## Computed values of maximum atomic spin moment and maximum gap near the Fermi level: point defects in crystals that contain indium

Values of maximum atomic spin moment and maximum gap near the Fermi level are given for 12 point defects in crystals that contain indium. All were calculated with SCAN in VASP. The calculations used structures previously relaxed with PBEsol.

```json
[
  {"crystal": "Sc3In2N5", "crystal structure": "C2/m", "defect": "Pb-doped, cell of 30 atoms", "max. spin moment of an atom (μB)": 0.184, "max. gap near the Fermi level (eV)": 0.99},
  {"crystal": "Ga5InN6", "crystal structure": "R3", "defect": "Ga vacancy (site 2 of 3), cell of 23 atoms", "max. spin moment of an atom (μB)": 0.554, "max. gap near the Fermi level (eV)": 0.45},
  {"crystal": "LiInSe2", "crystal structure": "I-42d", "defect": "In vacancy, cell of 31 atoms", "max. spin moment of an atom (μB)": 0.200, "max. gap near the Fermi level (eV)": 1.92},
  {"crystal": "Cs2LiInCl4", "crystal structure": "P4mm", "defect": "Te-doped, cell of 32 atoms", "max. spin moment of an atom (μB)": 0.468, "max. gap near the Fermi level (eV)": 2.39},
  {"crystal": "Al3InN4", "crystal structure": "P-43m", "defect": "In vacancy, cell of 31 atoms", "max. spin moment of an atom (μB)": 0.488, "max. gap near the Fermi level (eV)": 1.47},
  {"crystal": "MgAlInO4", "crystal structure": "Imma", "defect": "Zn-doped, cell of 28 atoms", "max. spin moment of an atom (μB)": 0.128, "max. gap near the Fermi level (eV)": 2.84},
  {"crystal": "ScInN2", "crystal structure": "R-3m", "defect": "Ge-doped, cell of 28 atoms", "max. spin moment of an atom (μB)": 0.239, "max. gap near the Fermi level (eV)": 1.17},
  {"crystal": "AlGaIn2O6", "crystal structure": "P-6m2", "defect": "In vacancy, cell of 29 atoms", "max. spin moment of an atom (μB)": 0.322, "max. gap near the Fermi level (eV)": 2.49},
  {"crystal": "ScInSi2O7", "crystal structure": "C2", "defect": "N-doped, cell of 33 atoms", "max. spin moment of an atom (μB)": 0.571, "max. gap near the Fermi level (eV)": 1.87},
  {"crystal": "AlGaIn2S6", "crystal structure": "R3", "defect": "Cd-doped, cell of 30 atoms", "max. spin moment of an atom (μB)": 0.093, "max. gap near the Fermi level (eV)": 1.35},
  {"crystal": "Al2GaInO6", "crystal structure": "R3", "defect": "Zn-doped, cell of 40 atoms", "max. spin moment of an atom (μB)": 0.096, "max. gap near the Fermi level (eV)": 3.54},
  {"crystal": "Al2GaInN4", "crystal structure": "Pm", "defect": "Hg-doped, cell of 32 atoms", "max. spin moment of an atom (μB)": 0.320, "max. gap near the Fermi level (eV)": 1.80}
]
```

The largest maximum atomic spin moment in the table belongs to N-doped ScInSi2O7 (0.571 μB), the smallest maximum atomic spin moment to Cd-doped AlGaIn2S6 (0.093 μB). Sorting the entries by maximum gap near the Fermi level does not bring the maximum atomic spin moment into any clear order.